## Comparison of lattice parameter a and density across crystals of the CsCl type

All 10 crystals of the CsCl type in the table were calculated in VASP with TPSS, and the lattice parameter a and density given are the resulting values.

| crystal | a (Å) | density (g/cm³) |
|---|---|---|
| CuHg | 3.1874 | 13.54 |
| ScRu | 3.1919 | 7.46 |
| PdSn | 3.3298 | 10.13 |
| AlRh | 2.9878 | 8.09 |
| TiFe | 2.9297 | 6.85 |
| VRu | 2.9872 | 9.47 |
| CsBr | 4.3821 | 4.20 |
| NbRu | 3.1680 | 10.13 |
| ZnCu | 2.9160 | 8.63 |
| TaRu | 3.1577 | 14.87 |

Set against each other, the density and the lattice parameter a of these crystals show no clear connection. The density is highest for TaRu and lowest for CsBr, at 14.87 g/cm³ and 4.20 g/cm³ respectively. In VRu 9.47 g/cm³, NbRu 10.13 g/cm³, TaRu 14.87 g/cm³, where only one element moves down its group of the periodic table, the density goes up each time.